Elastic constant C44 and estimated Vickers hardness of 8 crystals of three elements, from PBEsol calculations in the unnamed plane-wave code.

| crystal | C44 (GPa) | estimated Vickers hardness (GPa) |
|---|---|---|
| Al4GaSb5 (R3m) | 26.1 | 4.4 |
| In2AsN (P-4m2) | 36.6 | 4.5 |
| Ga2InAs3 (P6_3mc) | 28.2 | 5.2 |
| AlGa2As3 (I-4m2) | 53.3 | 6.3 |
| Al2AsP (R3m) | 37.4 | 6.4 |
| Si2GeSn (P31m) | 35.0 | 6.8 |
| Ga5AsP4 (R3m) | 45.2 | 7.7 |
| Al4GaN5 (R3m) | 99.5 | 17.5 |

Elastic constant C44 and estimated Vickers hardness tend to rise together in this table. For AlGa2As3 the elastic constant C44 is higher than for Si2GeSn (53.3 GPa, 35.0 GPa), but the estimated Vickers hardness is lower (6.3 GPa, 6.8 GPa). The highest elastic constant C44 belongs to Al4GaN5 at 99.5 GPa, the lowest elastic constant C44 to Al4GaSb5 at 26.1 GPa.